## Computed values of Poisson's ratio, minimum optical phonon frequency, maximum zone-centre phonon frequency without LO shift and elastic constant C12 for crystals of space group P3m1 that contain carbon

Calculations with PET-OMat-S in UPET gave the Poisson's ratio, minimum optical phonon frequency, maximum zone-centre phonon frequency without LO shift and elastic constant C12 of 9 crystals of space group P3m1 that contain carbon, which are collected in this table.

| crystal | Poisson's ratio | min. optical phonon at Γ (cm⁻¹) | max. phonon at Γ, no LO shift (cm⁻¹) | C12 (GPa) |
|---|---|---|---|---|
| Zr3HfAl2C2 | 0.2143 | 59 | 577 | 69 |
| NbWSi2C4 | 0.3190 | 79 | 772 | 118 |
| TaGeC2 | 0.3171 | 40 | 704 | 97 |
| ZrNb3Mo2C3 | 0.3244 | 46 | 625 | 110 |
| NbVCN | 0.3045 | 187 | 694 | 181 |
| NbVC | 0.3377 | 184 | 614 | 123 |
| HfTaVC3 | 0.2193 | 108 | 641 | 146 |
| Zr2Si3C5 | 0.3611 | 40 | 850 | 82 |
| Ti2VCN2 | 0.2544 | 126 | 655 | 158 |

Where the minimum optical phonon frequency was higher, the elastic constant C12 was usually higher too. Zr3HfAl2C2 and TaGeC2 went against this. With a minimum optical phonon frequency of 59 cm⁻¹, Zr3HfAl2C2 exceeded TaGeC2, at 40 cm⁻¹, yet the elastic constant C12 of Zr3HfAl2C2 was 69 GPa and thus lower than the 97 GPa of TaGeC2. The 4 crystals that contain vanadium had a mean elastic constant C12 of 152 GPa, the others one of 95 GPa.